### The bulk modulus, Young's modulus and formation energy of crystals that contain oxygen

In this section we look at 11 crystals that contain oxygen, whose bulk modulus, Young's modulus and formation energy were calculated with SevenNet-0 in SevenNet 0.13.0 and are given in the table below.

```
crystal                 bulk modulus (GPa)  Young's modulus (GPa)  formation energy (eV/atom)
YGaO3 (R3c)                         129.77                  159.9                     −2.6954
CaNb2PbO6 (P4/mmm)                  165.38                  144.6                     −2.3435
Ti2N2O (Cmc2_1)                      42.99                   60.8                     −1.8571
La4PClO4 (C2/m)                      49.08                   49.7                     −2.9778
TiSiO4 (F-43m)                      117.64                   68.6                     −2.9597
Ti3SnPb2O9 (P-3m1)                  171.16                  213.1                     −2.2900
SrYTiB2O7 (R3)                       63.60                   19.7                     −2.8575
Li7InO4 (C2/m)                       40.52                   26.8                     −1.4294
BaSrO4 (C2/m)                        49.00                   31.3                     −1.8601
Ba4Hf2TiNbO12 (I4/mmm)              153.31                  217.2                     −3.1919
Na2TaNbO6 (P4/mmm)                  186.93                  248.2                     −2.5469
```

We can see a general tendency here: where the Young's modulus is higher, the bulk modulus is mostly higher as well. The tendency does not hold for Ti2N2O and SrYTiB2O7. With a higher Young's modulus (60.8 GPa against 19.7 GPa), Ti2N2O still has a lower bulk modulus (42.99 GPa against 63.60 GPa). Among the crystals, 3 contain niobium. Their Young's modulus averages 203.3 GPa, and that of the others averages 78.7 GPa. In the table, Na2TaNbO6 has the highest Young's modulus and SrYTiB2O7 the lowest, with values of 248.2 GPa and 19.7 GPa respectively.